Calculated ionisation energy and band gap for films with (10-10) faces that contain nitrogen

The table below lists the ionisation energy and band gap of 13 films with (10-10) faces that contain nitrogen, calculated with r2SCAN in the unnamed plane-wave code.

```
crystal            crystal structure                    film  ionisation energy (eV)  band gap (eV)
Mg3N2(10-10)                P6_3/mmc                   9.0 Å                   3.391           0.63
In6PN5(10-10)                   P31m                  16.4 Å                   5.067           0.46
Al3GaIn2N6(10-10)                  –  9 Å, In at the surface                   5.172           1.46
Sc2InN3(10-10)                 P-3m1                  11.1 Å                   3.735           0.47
InN(10-10)                  wurtzite                  12.3 Å                   5.212           0.35
Al5GaN6(10-10)                  P31m                   4.7 Å                   5.540           2.43
BN(10-10)                   wurtzite                   4.4 Å                   5.926           5.03
AcN(10-10)                  wurtzite                  11.0 Å                   1.877           0.28
ScGaN2(10-10)                   R-3m                   3.6 Å                   4.358           1.08
CdCN2(10-10)                    R-3m                   6.1 Å                   5.425           0.83
GaIn5N6(10-10)                  P31m                  10.4 Å                   5.348           0.63
AlN(10-10)                  wurtzite                   8.1 Å                   5.791           3.08
H4NF(10-10)                   P6_3mc                  11.3 Å                   7.091           6.39
```

The band gap and the ionisation energy move largely in step, and a higher ionisation energy is found mostly among the crystals whose band gap is larger. Not every pair follows it, however. For Mg3N2(10-10) the band gap is 0.63 eV and for InN(10-10) it is 0.35 eV, so Mg3N2(10-10) has the larger band gap, but its ionisation energy of 3.391 eV is lower than the 5.212 eV found for InN(10-10). The same pattern is broken again by ScGaN2(10-10) and GaIn5N6(10-10). Here ScGaN2(10-10) shows the larger band gap (1.08 eV, while GaIn5N6(10-10) has 0.63 eV), and still the ionisation energy of ScGaN2(10-10), 4.358 eV, is lower than the 5.348 eV of GaIn5N6(10-10).